Below are PET-OMAD-S values of Young's modulus, elastic constant C11, mean nearest-neighbour distance and transverse speed of sound for 8 crystals of space group R-3 that contain sulfur, obtained with UPET 0.3.1.

| crystal | Young's modulus (GPa) | C11 (GPa) | mean nearest-neighbour distance (Å) | transverse speed of sound (km/s) |
|---|---|---|---|---|
| Mg6WSO12 | 196.97 | 252 | 1.8618 | 4.129 |
| MgSiS3 | 112.98 | 159 | 2.3385 | 3.966 |
| AlInS3 | 94.82 | 149 | 2.4262 | 2.972 |
| MgGeS3 | 84.69 | 132 | 2.4081 | 3.070 |
| La2ZnNiS6 | 57.93 | 127 | 2.4130 | 2.023 |
| MgTiS3 | 82.45 | 121 | 2.4069 | 3.230 |
| SnPb6S7 | 65.81 | 87 | 2.9120 | 1.853 |
| Li6InAuS4 | 15.75 | 37 | 2.3790 | 1.227 |

The elastic constant C11 ranges from 37 GPa for Li6InAuS4 to 252 GPa for Mg6WSO12. Crystals with a higher elastic constant C11 mostly have a higher Young's modulus as well. La2ZnNiS6 and MgTiS3 run against this trend. The elastic constant C11 of La2ZnNiS6 is higher (127 GPa against 121 GPa), but its Young's modulus is lower (57.93 GPa against 82.45 GPa). Crystals that contain magnesium (4 in total) average 166 GPa in elastic constant C11, the others 100 GPa.

Whether every one of these crystals can be made is not shown by these calculations. Some exist only on paper.